Results for crystals that contain boron: formation energies

The following values are calculated, not measured: formation energies for 8 crystals that contain boron, obtained with rev-vdW-DF2 in VASP 6.6.1. Note that the mean atomic mass column comes from the chemical formula, not from the calculations.

| crystal | structure | mean atomic mass (u) | formation energy (eV/atom) |
|---|---|---|---|
| Ga2B2SbN3 | Pmm2 | 41 | 0.209 |
| BS | wurtzite | 21 | 0.367 |
| AlB2Sb3 | Cmcm | 69 | 0.786 |
| InAuB2C2 | P-3m1 | 60 | 0.418 |
| ScB2N3 | P3m1 | 18 | -0.734 |
| B2SbN | Imm2 | 39 | 0.587 |
| AlB7Sb8 | Pmm2 | 67 | 0.913 |
| AlBN2 | Cm | 16 | -1.083 |

The formation energy ranges from -1.083 eV/atom for AlBN2 to 0.913 eV/atom for AlB7Sb8. The mean atomic mass and the formation energy broadly rise together. Crystals with a higher mean atomic mass mostly also have a higher formation energy.

This does not hold for Ga2B2SbN3 and BS. Although the mean atomic mass of Ga2B2SbN3 is higher (41 u compared with 21 u), its formation energy is lower (0.209 eV/atom compared with 0.367 eV/atom). A mean formation energy of 0.624 eV/atom is found for the 4 crystals that contain antimony, compared with -0.258 eV/atom for the remainder.